For 9 crystals of space group P3m1 that contain cobalt I calculated the lattice parameters c with LDA, using GPAW 26.7.0, and collected the results below. Mean atomic mass is listed for reference. It follows from the formula.

| crystal | mean atomic mass (u) | c (Å) |
|---|---|---|
| Al2Co2Ni | 46.10 | 4.7695 |
| Co2NiSi2 | 46.55 | 4.7039 |
| Co2NiGe2 | 64.36 | 4.7908 |
| MnFeCo | 56.57 | 5.8857 |
| Co2NiSn2 | 82.80 | 4.9950 |
| Al3CoAu | 67.37 | 5.0776 |
| Al3CoNiIr | 65.13 | 5.0018 |
| CoCuSnBi | 112.54 | 5.0847 |
| Al3CoNiRu | 49.94 | 4.9728 |

There is a rough trend. A higher mean atomic mass usually comes with a larger lattice parameter c. This does not hold for Co2NiSn2 and MnFeCo, though: the mean atomic mass of Co2NiSn2 is higher (82.80 u compared with 56.57 u), yet its lattice parameter c is smaller than that of MnFeCo (4.9950 Å compared with 5.8857 Å). 6 of the crystals contain nickel. Their lattice parameter c averages 4.8723 Å, while the others come to 5.3493 Å. The lattice parameter c runs from 4.7039 Å for Co2NiSi2 up to 5.8857 Å for MnFeCo. With only one element changing down its group, the lattice parameter c goes up step by step: Co2NiSi2 4.7039 Å, Co2NiGe2 4.7908 Å, Co2NiSn2 4.9950 Å.